Crystals of space group P6_3/mmc and their calculated density and longitudinal speed of sound

We consider 9 crystals of space group P6_3/mmc. Their density and longitudinal speed of sound, given in the table, are results of PET-OMat-S calculations carried out in UPET.

```
crystal  density (g/cm³)  longitudinal speed of sound (km/s)
Pt2Bi3              13.2                                2.96
HfCuSn              10.8                                4.08
FeMoSn               9.5                                4.57
Mn2Mo                9.3                                6.44
CrMoN2               8.1                                8.61
TiIn3C3              6.5                                4.55
MgVN2                4.6                                9.31
C                    3.5                               17.93
AlN                  3.4                               10.22
```

Of the crystals in the table, Pt2Bi3 has the highest density, at 13.2 g/cm³, and AlN the lowest, at 3.4 g/cm³. The longitudinal speed of sound and the density tend to move in opposite directions: where the longitudinal speed of sound is higher, the density is mostly lower.

The tendency does not hold in every case. Compare Mn2Mo and TiIn3C3: the former has the higher longitudinal speed of sound (6.44 km/s against 4.55 km/s), but its density is higher (9.3 g/cm³ against 6.5 g/cm³). Grouping the table, we obtain a mean density of 5.4 g/cm³ for the 3 crystals that contain nitrogen and of 8.8 g/cm³ for all others.